Listed here are 10 point defects in crystals that contain aluminium with their outward shift of the neighbours, density of states near the Fermi level and maximum shift of a host atom, as calculated with r2SCAN in VASP.

```
crystal,crystal structure,defect,mean outward shift of neighbours (Å),DOS within 0.4 eV of the Fermi level (states/eV per atom),max. shift of a host atom (Å)
Al2InPN2,P3m1,"P vacancy, cell of 23 atoms",-0.1,0.118,0.200
Al2Ni,CdI2 type,"Ni vacancy, cell of 26 atoms",-0.1,0.434,0.068
SrAl4,I4/mmm,"Sr vacancy, cell of 24 atoms",0.0,0.256,0.057
TiNbAl6,C2/m,"Al vacancy (next to 8 Al, 2 Nb and 2 Ti), cell of 23 atoms",0.0,0.455,0.066
LaAl3Pd2,P6/mmm,"Al vacancy, cell of 35 atoms",0.0,0.471,0.055
AlRuW,P3m1,"W-on-Ru antisite, cell of 27 atoms",0.0,0.579,0.073
Al4RhRu3,Im-3m,"Ru vacancy, cell of 31 atoms",0.0,0.550,0.038
Al2Cu,I4/mcm,"Al-on-Cu antisite, cell of 24 atoms",0.1,0.297,0.091
Al4Ga2PN5,P3m1,"P-on-Al antisite (site 4 of 4), cell of 36 atoms",0.1,0.051,0.628
NaAlSi,P4/nmm,"Na-on-Al antisite, cell of 24 atoms",0.1,0.203,0.168
```

On the whole, the maximum shift of a host atom is smaller where the density of states near the Fermi level is higher. The tendency does not hold for the W-on-Ru antisite in AlRuW and the Sr vacancy in SrAl4: with 0.579 states/eV per atom the density of states near the Fermi level of the W-on-Ru antisite in AlRuW is higher than the 0.256 states/eV per atom of the Sr vacancy in SrAl4, while the maximum shift of a host atom of the W-on-Ru antisite in AlRuW, 0.073 Å, is larger than that of the Sr vacancy in SrAl4, 0.057 Å. The density of states near the Fermi level ranges from 0.051 states/eV per atom for the P-on-Al antisite in Al4Ga2PN5 to 0.579 states/eV per atom for the W-on-Ru antisite in AlRuW.